Data set of crystals of space group R3 that contain oxygen: band gaps

The band gaps listed here for 6 crystals of space group R3 that contain oxygen are calculated values. We obtained them with TASK in VASP 6.6.1. Before these calculations, all structures had been relaxed with r2SCAN. The column with the mean atomic mass was not calculated. It is simply worked out from the chemical formula.

| crystal | band gap (eV) | mean atomic mass (u) |
|---|---|---|
| AlGa3O6 | 5.26 | 33.2 |
| Li2TaNbO6 | 4.54 | 38.4 |
| Al3GaO6 | 7.00 | 24.7 |
| ZnCuSn2O6 | 0.00 | 46.2 |
| ScAlGa2O6 | 5.54 | 30.7 |
| TaNbAg2O6 | 2.57 | 58.6 |

- Of the crystals listed, Al3GaO6 has the largest band gap (7.00 eV) and ZnCuSn2O6 the smallest (0.00 eV).
- The mean atomic mass and the band gap mostly move in opposite directions: a higher mean atomic mass usually comes with a smaller band gap.
- TaNbAg2O6 and ZnCuSn2O6 go against this tendency. TaNbAg2O6 has the higher mean atomic mass of the two (58.6 u against 46.2 u), yet its band gap (2.57 eV) is larger than that of ZnCuSn2O6 (0.00 eV).